Shear modulus, longitudinal speed of sound and transverse speed of sound across crystals of space group C2/m

Below you'll find 19 crystals of space group C2/m with their shear modulus, longitudinal speed of sound and transverse speed of sound. These are calculated values. The method was GFN1-xTB, run in tblite 0.8.0. The mean atomic mass was not calculated. It is read off from the formula of each crystal.

| crystal | shear modulus (GPa) | mean atomic mass (u) | longitudinal speed of sound (km/s) | transverse speed of sound (km/s) |
|---|---|---|---|---|
| Zr2HfWS8 | 12.43 | 67 | 2.9 | 1.6 |
| CdPb5Se6 | 28.41 | 135 | 3.1 | 1.8 |
| SiSn | 24.81 | 73 | 4.7 | 2.3 |
| Ga4SnO8 | 41.23 | 40 | 5.3 | 2.7 |
| Ru3PbO8 | 58.35 | 53 | 5.3 | 2.8 |
| CrW7 | 132.83 | 167 | 5.2 | 2.8 |
| NbW6 | 143.04 | 171 | 5.4 | 2.9 |
| TiRu3O8 | 59.51 | 40 | 6.0 | 3.0 |
| Si3Sn | 36.20 | 51 | 6.1 | 3.2 |
| Si4Sn | 37.40 | 46 | 6.3 | 3.4 |
| Si5Sn | 37.28 | 43 | 6.6 | 3.5 |
| HfV3C4 | 106.28 | 47 | 6.5 | 3.5 |
| V3CN2 | 92.02 | 32 | 7.0 | 3.8 |
| HfTi3C4 | 130.18 | 46 | 7.4 | 4.2 |
| Ti2VCN2 | 113.17 | 31 | 8.1 | 4.4 |
| Ti5CN4 | 109.07 | 31 | 8.4 | 4.5 |
| Ti3CN2 | 116.70 | 31 | 8.6 | 4.7 |
| Ti5C2N3 | 121.87 | 31 | 8.8 | 4.8 |
| Ti5MoC6 | 136.93 | 34 | 8.7 | 4.9 |

Ti5MoC6 has the highest transverse speed of sound in the table, at 4.9 km/s. Zr2HfWS8 has the lowest, at 1.6 km/s. Crystals with a higher transverse speed of sound mostly have a higher longitudinal speed of sound as well. It is a tendency, not a strict rule. CrW7 and Ga4SnO8 go against this. CrW7 has the higher transverse speed of sound, 2.8 km/s against 2.7 km/s. Yet its longitudinal speed of sound is lower, 5.2 km/s against 5.3 km/s. The mean transverse speed of sound is 4.3 km/s for the 8 crystals that contain carbon. It is 2.7 km/s for all others.